For 7 crystals of space group Cm, volume per atom and formation energy were calculated with PET-MAD-S 1.6 in UPET 0.3.1 and are tabulated below.

```
crystal    volume per atom (Å³)  formation energy (eV/atom)
NbMoSi3C5                  11.6                       0.127
GaAlN2                     10.9                      −1.161
Ta2AsP                     16.5                      −0.829
GaInAs2                    25.6                      −0.385
Hf3W4Si5                   16.5                      −0.065
Al2SbAs2P                  24.3                      −0.217
GaIn5N6                    14.8                      −0.186
```

Here the volume per atom does not follow the formation energy in any evident way. Averaged over the 3 crystals that contain arsenic, the volume per atom is 22.1 Å³. The remaining crystals average 13.4 Å³. Among these crystals, GaInAs2 shows the largest volume per atom and GaAlN2 the smallest, with 25.6 Å³ and 10.9 Å³.